For 9 crystals of space group Pm-3m that contain nitrogen, the bulk modulus and lattice parameter a were calculated with PBE using VASP 6.6.1. The results are collected in the following table. The mean atomic mass is not a product of the calculations. It is fixed by the chemical formula.

```
crystal  bulk modulus (GPa)  mean atomic mass (u)  a (Å)
B4PN3                   263                 14.53   3.82
B4P3N                   182                 18.77   4.18
Sc3AlN4                 203                 27.23   4.44
TiGa3N4                 204                 39.13   4.30
Ca3AsN                   61                 41.83   4.77
Ni4N                    205                 49.76   3.73
Sc4Se3N                  97                 53.84   5.28
GaIn3N4                 165                 58.78   4.63
La4PN3                  100                 78.58   5.53
```

The largest lattice parameter a in the table belongs to La4PN3, at 5.53 Å. The smallest belongs to Ni4N, at 3.73 Å. In most cases, a crystal with a higher bulk modulus has a smaller lattice parameter a. Comparing La4PN3 with Ca3AsN gives a counterexample. The bulk modulus is higher for La4PN3 (100 GPa against 61 GPa), while the lattice parameter a is larger (5.53 Å against 4.77 Å).